The following table holds calculated values. It gives the minimum direct gaps for 15 crystals of two elements. The calculations used revPBE in ABINIT 10.8.3. Before these calculations, the structures were relaxed with another method. That method was PBE. The mean atomic mass is fixed by the composition. It was not calculated.

```
crystal    structure  minimum direct gap (eV)  mean atomic mass (u)
SiC         wurtzite                     3.98                    20
AlN          WC type                     1.61                    20
Si7Ge          P-43m                     0.47                    34
Si3Ge            R3m                     1.08                    39
Si7Sn          P-43m                     0.25                    39
ZnO         wurtzite                     0.79                    41
BAs      zinc blende                     3.24                    43
BAs         wurtzite                     2.06                    43
SiGe        wurtzite                     0.40                    50
SiGe     zinc blende                     1.38                    50
SiGe            Imm2                     0.40                    50
WO3           P6/mmm                     1.36                    58
Si2Sn           C2/m                     0.60                    58
SnC         wurtzite                     0.82                    65
HfO2            Pnma                     3.46                    70
```

No clear link between the minimum direct gap and the mean atomic mass appears in this table. Among these crystals, the minimum direct gap is largest for SiC (3.98 eV). It is smallest for Si7Sn (0.25 eV).